Point defects in crystals that contain arsenic: substitution energy and density of states near the Fermi level

For each of 14 point defects in crystals that contain arsenic, the substitution energy and density of states near the Fermi level were calculated with PBEsol in VASP and entered in the table below.

| crystal | crystal structure | defect | substitution energy (eV) | DOS within 0.4 eV of the Fermi level (states/eV per atom) |
|---|---|---|---|---|
| CaHfAs2 | R-3m | W-doped, −0.5% biaxial strain in the (0001) plane, cell of 28 atoms | 3.5 | 0.299 |
| TiAs | NiAs type | Co-doped, −0.8% biaxial strain in the (0001) plane, cell of 36 atoms | 2.0 | 0.767 |
| RbSr3AsSe2 | P4/mmm | Sn-doped, cell of 28 atoms | 1.6 | 0.331 |
| NbSiAs | P4/nmm | V-doped, cell of 24 atoms | 0.7 | 0.251 |
| GaIn2SbAs2 | P3m1 | Hg-doped, cell of 24 atoms | 0.6 | 0.142 |
| LaNi2As2 | P4/nmm | Zn-doped, cell of 30 atoms | 0.6 | 0.436 |
| InAs | rock salt | Hg-doped, cell of 32 atoms | 0.6 | 0.532 |
| In4Sb3As | P3m1 | Sn-doped, cell of 32 atoms | 0.6 | 0.112 |
| V3As2Se3 | P-62m | Si-doped, cell of 24 atoms | 0.5 | 0.805 |
| GaInSbAs | R3m | Sn-doped, cell of 28 atoms | 0.4 | 0.157 |
| RbCd4As3 | R-3m | P-doped, cell of 32 atoms | 0.2 | 0.085 |
| HfTiGa2As2 | C2 | Nb-doped, cell of 36 atoms | 0.1 | 0.309 |
| Cu3AsS4 | Pmn2_1 | Ni-doped, cell of 32 atoms | 0.1 | 0.311 |
| ZrAs | P6_3/mmc | P-doped, cell of 32 atoms | −0.8 | 0.322 |

Of the crystals in the table, W-doped CaHfAs2 has the highest substitution energy, at 3.5 eV, and P-doped ZrAs the lowest, at −0.8 eV. Ordering the crystals by density of states near the Fermi level does not bring the substitution energy into any recognisable order.

The defects considered carry no charge. Their energies are stated for atoms exchanged with the pure elements.